# Calculated Fermi velocity and maximum atomic spin moment of crystals of three elements

Calculated values of Fermi velocity and maximum atomic spin moment for 8 crystals of three elements are collected in the table. The calculations used LDA in CP2K 2026.2. All structures come from an earlier relaxation with PBEsol, a different method. Mean atomic masses are taken from the formula and are not results of the calculations.

\begin{tabular}{lrrr}
\hline
crystal & mean atomic mass (u) & mean Fermi velocity (×10⁵ m/s) & max. spin moment of an atom (μB) \\
\hline
MnSiSb2 (P3m1) & 82 & 4.4 & 4.0 \\
MnCo2Sb (Heusler) & 74 & 4.2 & 3.7 \\
TiCo2Sn (Heusler) & 71 & 2.9 & 1.0 \\
MnFeCo (P3m1) & 57 & 2.8 & 0.0 \\
MnGaCo2 (Heusler) & 61 & 2.0 & 2.9 \\
MnAlCo2 (Heusler) & 50 & 1.6 & 2.9 \\
VCo2Sn (Heusler) & 72 & 1.5 & 1.0 \\
VNiSi (half-Heusler) & 46 & 1.4 & 0.8 \\
\hline
\end{tabular}

MnSiSb2 shows the largest maximum atomic spin moment here (4.0 μB), MnFeCo the smallest (0.0 μB). In most cases, the mean atomic mass is higher where the maximum atomic spin moment is larger. MnGaCo2 runs against this: its maximum atomic spin moment is larger than that of VCo2Sn (2.9 μB against 1.0 μB), yet its mean atomic mass, 61 u, is lower than the 72 u of VCo2Sn. Taking the 5 crystals that contain manganese as one group, their mean maximum atomic spin moment is 2.7 μB, against 0.9 μB for the rest.